For 13 crystals of space group I4/mmm that contain oxygen, the effective electron mass, band gap and formation energy were calculated with PBE using CP2K 2026.2, and the results are gathered in the following table. The mean atomic mass requires no calculation, since it is fixed by the chemical formula alone.

\begin{tabular}{lrrrr}
\hline
crystal & electron mass (mₑ) & band gap (eV) & formation energy (eV/atom) & mean atomic mass (u) \\
\hline
Ba2SrHf4SnO12 & 0.942 & 3.419 & -3.1950 & 69.35 \\
Ba4ZrHfTi2O12 & 0.640 & 2.157 & -3.2183 & 55.34 \\
Ba2SrCaTi4O12 & 0.567 & 1.713 & -3.0983 & 39.29 \\
Ba4ZrHf2PbO12 & 0.537 & 2.257 & -2.9570 & 69.84 \\
Sr3Hf2O7 & 0.509 & 3.673 & -3.2997 & 60.99 \\
La2MgO4 & 0.494 & 2.450 & -3.0322 & 52.30 \\
Li2MgTa2O7 & 0.472 & 2.217 & -2.6160 & 42.67 \\
Ta2PbAs2O9 & 0.468 & 2.014 & -1.8192 & 61.64 \\
Li2Ta2PbO7 & 0.463 & 2.237 & -2.5151 & 57.91 \\
Zr2Pb3O7 & 0.405 & 2.035 & -2.1421 & 76.34 \\
Lu2MgO4 & 0.333 & 3.075 & -2.9203 & 62.61 \\
Li2MgSb2O7 & 0.311 & 0.673 & -1.4133 & 32.81 \\
Sr4Sb2O & 0.197 & 1.006 & -1.5639 & 87.14 \\
\hline
\end{tabular}

On the whole, crystals with a higher formation energy tend to have a smaller effective electron mass, although the tendency is not without exceptions. The comparison between Ta2PbAs2O9 and Lu2MgO4 does not fit this picture. The formation energy of Ta2PbAs2O9 is -1.8192 eV/atom, higher than the -2.9203 eV/atom of Lu2MgO4, but the effective electron mass of Ta2PbAs2O9 is larger, at 0.468 mₑ compared with 0.333 mₑ. Averaging the effective electron mass separately gives 0.671 mₑ for the 4 crystals that contain barium and 0.406 mₑ for the rest of the table.